For 6 films that contain silicon, minimum direct gap and ionisation energy were calculated with PBE, using Quantum ESPRESSO. The results are collected below.

```
crystal,crystal structure,film,minimum direct gap (eV),ionisation energy (eV)
ZrSiO4(001),I4_1/a,13.3 Å,4.10,7.394
MgSiO3(11-20),R3c,9.8 Å,3.45,6.460
SiGe3(11-20),P3m1,"6.0 Å, H-capped",2.20,5.047
Si2Ge(11-20),P3m1,"7.9 Å, H-capped",1.26,4.682
SiC(11-20),P-6m2,6.2 Å,0.90,5.142
Si2Sn(100),C2/m,"18.5 Å, H-capped",0.51,4.409
```

Most crystals with a higher ionisation energy also have a larger minimum direct gap, with some exceptions. The trend does not always hold. SiC(11-20) has a higher ionisation energy than SiGe3(11-20) (5.142 eV against 5.047 eV), yet its minimum direct gap is smaller: 0.90 eV compared with 2.20 eV.